Calculated band gap on the k-point mesh and net spin moment per atom for crystals of space group R3m

For 14 crystals of space group R3m, the table gives the band gap on the k-point mesh and net spin moment per atom as calculated with r2SCAN in VASP. Structures come from an earlier relaxation with PBE+U. Gaps under 0.1 eV are given as zero. Mean atomic mass is fixed by the formula and is not a result of the calculations.

```json
[
  {"crystal": "Fe3PO7", "mean atomic mass (u)": 28.23, "gap on the k-point mesh (eV)": 1.85, "net moment per atom (μB)": 0.0},
  {"crystal": "V3AsO7", "mean atomic mass (u)": 30.89, "gap on the k-point mesh (eV)": 0.76, "net moment per atom (μB)": 0.5},
  {"crystal": "Rb2ZnFeF6", "mean atomic mass (u)": 40.61, "gap on the k-point mesh (eV)": 0.00, "net moment per atom (μB)": 0.4},
  {"crystal": "LiMn3CrO8", "mean atomic mass (u)": 27.06, "gap on the k-point mesh (eV)": 1.00, "net moment per atom (μB)": 0.9},
  {"crystal": "V3NO7", "mean atomic mass (u)": 25.35, "gap on the k-point mesh (eV)": 0.55, "net moment per atom (μB)": 0.5},
  {"crystal": "Ba2SrV2O8", "mean atomic mass (u)": 45.55, "gap on the k-point mesh (eV)": 3.88, "net moment per atom (μB)": 0.0},
  {"crystal": "Mn3PO7", "mean atomic mass (u)": 27.98, "gap on the k-point mesh (eV)": 0.00, "net moment per atom (μB)": 1.1},
  {"crystal": "V6CdPb2O18", "mean atomic mass (u)": 41.50, "gap on the k-point mesh (eV)": 1.76, "net moment per atom (μB)": 0.0},
  {"crystal": "Co3PO7", "mean atomic mass (u)": 29.07, "gap on the k-point mesh (eV)": 0.71, "net moment per atom (μB)": 0.0},
  {"crystal": "Co5NiO8", "mean atomic mass (u)": 34.38, "gap on the k-point mesh (eV)": 0.99, "net moment per atom (μB)": 0.1},
  {"crystal": "ZnFe4CuO8", "mean atomic mass (u)": 34.31, "gap on the k-point mesh (eV)": 0.00, "net moment per atom (μB)": 0.8},
  {"crystal": "LaMn3F15", "mean atomic mass (u)": 30.98, "gap on the k-point mesh (eV)": 1.79, "net moment per atom (μB)": 0.2},
  {"crystal": "KMn11O17", "mean atomic mass (u)": 31.57, "gap on the k-point mesh (eV)": 0.00, "net moment per atom (μB)": 1.5},
  {"crystal": "LiCr11O17", "mean atomic mass (u)": 29.34, "gap on the k-point mesh (eV)": 0.00, "net moment per atom (μB)": 1.1}
]
```

In most cases, a crystal with a larger band gap on the k-point mesh has a smaller net spin moment per atom. LiMn3CrO8 goes against this: its band gap on the k-point mesh is larger than that of Rb2ZnFeF6 (1.00 eV against 0.00 eV), yet its net spin moment per atom is larger (0.9 μB against 0.4 μB). Compare LiMn3CrO8 and Co5NiO8: nearly equal band gap on the k-point mesh (1.00 eV, 0.99 eV), clearly different net spin moment per atom (0.9 μB, 0.1 μB). The band gap on the k-point mesh averages 1.74 eV among the 4 crystals that contain vanadium and 0.63 eV among the rest.